For 9 point defects in crystals that contain tungsten, the maximum gap near the Fermi level and defect formation energy were calculated with rev-vdW-DF2 in CP2K 2026.2 and collected in the table below.

```
crystal	crystal structure	defect	max. gap near the Fermi level (eV)	defect formation energy (eV)
WMoTe2Se2	P3m1	Se-on-Te antisite (next to 3 Mo), cell of 24 atoms	0.56	-0.9
W3MoS8	Pmm2	Mo-on-W antisite (site 1 of 3), cell of 24 atoms	0.88	-0.1
W2Mo2SeS7	Pm	W-on-Mo antisite (next to 5 S and 1 Se), cell of 24 atoms	0.88	0.1
W3MoSe6S2	Cm	Se-on-S antisite (site 2 of 2), cell of 24 atoms	0.89	0.7
WTeSe	P-6m2	Te-on-Se antisite, −0.5% biaxial strain in the (0001) plane, cell of 24 atoms	0.73	0.9
W3Se2S4	P3m1	Se interstitial, cell of 37 atoms	0.33	2.7
W2TeSe3	P3m1	Se vacancy (site 1 of 3), cell of 23 atoms	0.31	3.3
WS2	P6_3/mmc	S vacancy, cell of 23 atoms	0.44	3.5
WMo3Te6Se2	Pmm2	Te interstitial, cell of 25 atoms	0.21	4.2
```

Crystals with a higher defect formation energy tended to have a smaller maximum gap near the Fermi level. An exception was the Se-on-S antisite in W3MoSe6S2: its defect formation energy of 0.7 eV was higher than the −0.9 eV of the Se-on-Te antisite in WMoTe2Se2, yet its maximum gap near the Fermi level, 0.89 eV, was larger than that of the Se-on-Te antisite in WMoTe2Se2, 0.56 eV. The defects were taken as neutral, and their energies were given for atoms exchanged with the pure elements.